The table lists the band gaps of 9 crystals of space group Cmm2, calculated with G0W0@PBE in VASP 6.6.1. Prior to these calculations, the structures were relaxed with r2SCAN. No calculation is involved in the mean atomic mass, which is determined by the formula.

| crystal | mean atomic mass (u) | band gap (eV) |
|---|---|---|
| AlIn3As2P2 | 72.90 | 1.2 |
| Al2Ga2SbAs3 | 67.49 | 1.0 |
| AlGaIn2As2P2 | 67.27 | 1.3 |
| NbCu3Se2S2 | 63.20 | 2.4 |
| Ta2MoO8 | 53.26 | 2.5 |
| HfSiGeSnO8 | 43.83 | 4.1 |
| Nb2MoO8 | 37.25 | 2.5 |
| Si2GeSnO8 | 31.29 | 4.8 |
| V2MoO8 | 29.62 | 2.1 |

At 4.8 eV, the band gap of Si2GeSnO8 is the largest in the set. That of Al2Ga2SbAs3, 1.0 eV, is the smallest. Where the band gap is larger, the mean atomic mass is usually lower. The tendency does not hold for HfSiGeSnO8 and V2MoO8. The band gap of HfSiGeSnO8 is larger, 4.1 eV against 2.1 eV, but its mean atomic mass, 43.83 u, is higher than that of V2MoO8, 29.62 u. The 3 crystals that contain aluminium have a mean band gap of 1.2 eV, the others one of 3.1 eV.